### Crystals that contain carbon: calculated density and mean nearest-neighbour distance

For 9 crystals that contain carbon, the density and mean nearest-neighbour distance given below were calculated with PBEsol using VASP 6.6.1. The formula alone fixes the mean atomic mass, so this column is not a calculated result.

\begin{tabular}{lrrrr}
\hline
crystal & structure & density (g/cm³) & mean atomic mass (u) & mean nearest-neighbour distance (Å) \\
\hline
Al8C3N4 & R-3m & 3.1 & 20.53 & 1.888 \\
Al5Ga5P2C6 & P3m1 & 4.2 & 34.31 & 2.055 \\
LaAl3C3 & P6\_3/mmc & 4.6 & 36.56 & 2.132 \\
Nb2C & P-31m & 8.0 & 65.94 & 2.170 \\
Nb4CN3 & Fmm2 & 8.2 & 53.21 & 2.212 \\
Nb4CN3 & P-6m2 & 8.2 & 53.21 & 2.216 \\
Zr5HfC2N4 & Pm & 8.2 & 59.55 & 2.280 \\
Ag6SeC & P-6m2 & 9.0 & 92.28 & 2.442 \\
Ta3V7C6 & P-62m & 9.9 & 60.72 & 2.192 \\
\hline
\end{tabular}

The highest density belongs to Ta3V7C6, at 9.9 g/cm³. The lowest belongs to Al8C3N4, at 3.1 g/cm³. Comparing any two crystals, the one with the higher density usually has the larger mean nearest-neighbour distance too. For Ta3V7C6 and Zr5HfC2N4, the density is 9.9 g/cm³ and 8.2 g/cm³, and the mean nearest-neighbour distance is 2.192 Å and 2.280 Å. Here the crystal with the higher density has the smaller mean nearest-neighbour distance, against the tendency. Averaged over the 3 crystals that contain aluminium, the density is 4.0 g/cm³. For the remaining crystals the mean is 8.6 g/cm³.